The following 17 crystals that contain hafnium were calculated with r2SCAN in the unnamed plane-wave code. The table gives their densities. The mean atomic mass is not a calculated result but follows directly from the formula.

| crystal | mean atomic mass (u) | density (g/cm³) |
|---|---|---|
| HfTiMo2Si8 (Pm) | 53.58 | 6.0 |
| Zr3HfSi8 (Imm2) | 56.40 | 5.6 |
| HfTiSi4 (C2/m) | 56.45 | 6.2 |
| HfTiS4 (P-4m2) | 59.10 | 5.1 |
| Ba2HfTiO6 (Amm2) | 59.70 | 7.1 |
| HfTi2TaNb2N6 (Pmm2) | 60.42 | 9.5 |
| HfTiSi2 (P4/mmm) | 70.63 | 6.5 |
| HfW3O8 (P2/m) | 71.50 | 10.3 |
| ZrHf2SnPb4O12 (Amm2) | 79.39 | 9.3 |
| HfWS4 (Imma) | 81.76 | 6.7 |
| HfCr2 (P6_3/mmc) | 94.16 | 10.7 |
| HfMoC (R3m) | 95.48 | 11.2 |
| Hf2SiC (Pmc2_1) | 99.27 | 11.7 |
| HfVMo2 (P2/m) | 105.33 | 10.8 |
| HfCo (CsCl type) | 118.71 | 12.4 |
| HfTiTe2 (P-62m) | 120.39 | 8.9 |
| HfSnTe4 (Imma) | 134.60 | 6.7 |

Ranked by mean atomic mass, the crystals largely follow the same ranking in density, but the match is not exact. HfSnTe4 is an exception to this: its mean atomic mass is higher than that of HfCr2 (134.60 u against 94.16 u), yet its density is lower (6.7 g/cm³ against 10.7 g/cm³). The lower density of HfSnTe4 compared with HfCr2 comes from looser packing, not lighter atoms. The volume per atom is 33.4 Å³ for HfSnTe4 and 14.6 Å³ for HfCr2, while the mean atomic mass of HfSnTe4 is the higher. The mean atomic mass is almost equal for HfCo and HfTiTe2, at 118.71 u and 120.39 u. Their density differs clearly, with 12.4 g/cm³ against 8.9 g/cm³.